### Calculated bulk modulus, Young's modulus and volume per atom for crystals that contain antimony

For each of 11 crystals that contain antimony, the table gives the bulk modulus, Young's modulus and volume per atom as calculated with PBE in the unnamed plane-wave code.

```
crystal        structure  bulk modulus (GPa)  Young's modulus (GPa)  volume per atom (Å³)
NiSbO3                R3              144.38                  145.6                11.981
BaNbSbO6            P312               82.91                   90.5                16.221
Ga6SbAs2P3            C2               64.51                  105.0                23.160
Al4In4SbAs3P4        R3m               60.34                   84.3                25.705
La4BiSb3           Pm-3m               50.84                   71.0                35.518
Ga3InSb2As2         Fmm2               48.54                   73.5                28.252
Al2GaTlSb4         P-4m2               42.06                   59.5                32.135
Mg3SbAs             Pmm2               39.74                   56.7                26.970
NaSc3HgSb3As         R3m               38.15                   29.5                32.111
BaCaCd4Sb4          P2/m               37.13                   45.5                31.471
KBa4Sb3O          I4/mcm               25.05                   40.5                37.097
```

In this set, KBa4Sb3O has the largest volume per atom and NiSbO3 the smallest volume per atom, with values of 37.097 Å³ and 11.981 Å³. Where the volume per atom is larger, the Young's modulus is mostly lower. An exception to this is La4BiSb3. Its volume per atom (35.518 Å³) is larger than that of BaCaCd4Sb4 (31.471 Å³), yet its Young's modulus (71.0 GPa) is higher than the 45.5 GPa of BaCaCd4Sb4. Crystals that contain oxygen (3 of them) average 21.766 Å³ in volume per atom, while the others average 29.415 Å³. PBE usually gives volumes slightly larger than measured, and so densities slightly too low.